# Density of states near the Fermi level and Fermi velocity of crystals with the Heusler structure, calculated values

For this sheet I ran LDA calculations in PySCF on 8 crystals with the Heusler structure. The table gives the resulting density of states near the Fermi level and Fermi velocity. Before these calculations, I relaxed the crystal structures with PBEsol. I did not calculate the mean atomic mass. It is fixed by the chemical formula alone.

<table>
<tr><th>crystal</th><th>DOS within 0.2 eV of the Fermi level (states/eV per atom)</th><th>mean Fermi velocity (×10⁵ m/s)</th><th>mean atomic mass (u)</th></tr>
<tr><td>MnCo2Si</td><td>0.299</td><td>5.2</td><td>50.2</td></tr>
<tr><td>MnGaCo2</td><td>0.604</td><td>2.0</td><td>60.6</td></tr>
<tr><td>MnCo2Ge</td><td>0.322</td><td>5.1</td><td>61.4</td></tr>
<tr><td>ScNi2Sn</td><td>0.648</td><td>3.7</td><td>70.3</td></tr>
<tr><td>TiNi2Sn</td><td>0.662</td><td>3.1</td><td>71.0</td></tr>
<tr><td>LuNi2Sn</td><td>0.651</td><td>4.0</td><td>102.8</td></tr>
<tr><td>NdSmZn2</td><td>4.680</td><td>0.7</td><td>106.3</td></tr>
<tr><td>TaNbMo2</td><td>0.580</td><td>8.1</td><td>116.4</td></tr>
</table>

The density of states near the Fermi level ranges from 0.299 states/eV per atom for MnCo2Si up to 4.680 states/eV per atom for NdSmZn2. The Fermi velocity and the density of states near the Fermi level tend to move in opposite directions: where the Fermi velocity is higher, the density of states near the Fermi level is mostly lower. The tendency does not hold for LuNi2Sn and MnGaCo2: although the Fermi velocity of LuNi2Sn (4.0 ×10⁵ m/s) is higher than that of MnGaCo2 (2.0 ×10⁵ m/s), the density of states near the Fermi level of LuNi2Sn (0.651 states/eV per atom) is higher than that of MnGaCo2 (0.604 states/eV per atom).